### The density and volume per atom of crystals of three elements

The following table gives calculated values for 9 crystals of three elements: the density and volume per atom, obtained with PBEsol in VASP. The mean atomic mass is simply worked out from the formula, not obtained from the calculations.

| crystal | structure | density (g/cm³) | volume per atom (Å³) | mean atomic mass (u) |
|---|---|---|---|---|
| NaCuTe | P4/nmm | 5.38 | 22.0 | 71.38 |
| Cd5Hg2S7 | R3m | 5.63 | 25.0 | 84.83 |
| CdSnSb2 | Pmn2_1 | 5.72 | 34.5 | 118.66 |
| ZrTaO4 | I4_1md | 7.60 | 12.2 | 56.03 |
| Ti2IrSi2 | P4/mbm | 7.94 | 14.4 | 68.82 |
| Lu4Ti3O12 | R-3 | 8.25 | 11.0 | 54.50 |
| TaAgP2 | R-3m | 8.82 | 16.5 | 87.69 |
| Re2WMo5 | P-4m2 | 14.00 | 15.4 | 129.50 |
| Ta4CN3 | Fmm2 | 14.96 | 10.8 | 97.23 |

- Crystals with a higher density tend to have a smaller volume per atom, though not without exception.
- The trend does not hold for TaAgP2 and ZrTaO4. Although TaAgP2 has the higher density, 8.82 g/cm³ compared with 7.60 g/cm³, its volume per atom of 16.5 Å³ is larger than that of ZrTaO4, 12.2 Å³.
- Although TaAgP2 has the larger volume per atom, it is the denser of the two, because its atoms are heavier on average: 87.69 u against 56.03 u for ZrTaO4.
- The density of Cd5Hg2S7 (5.63 g/cm³) is close to that of CdSnSb2 (5.72 g/cm³). Their volume per atom, however, differs clearly, at 25.0 Å³ against 34.5 Å³.
- Among the crystals, 3 contain tantalum. Their mean volume per atom is 13.2 Å³, while the other crystals have a mean of 20.4 Å³.
- The volume per atom ranges from 10.8 Å³ for Ta4CN3 to 34.5 Å³ for CdSnSb2.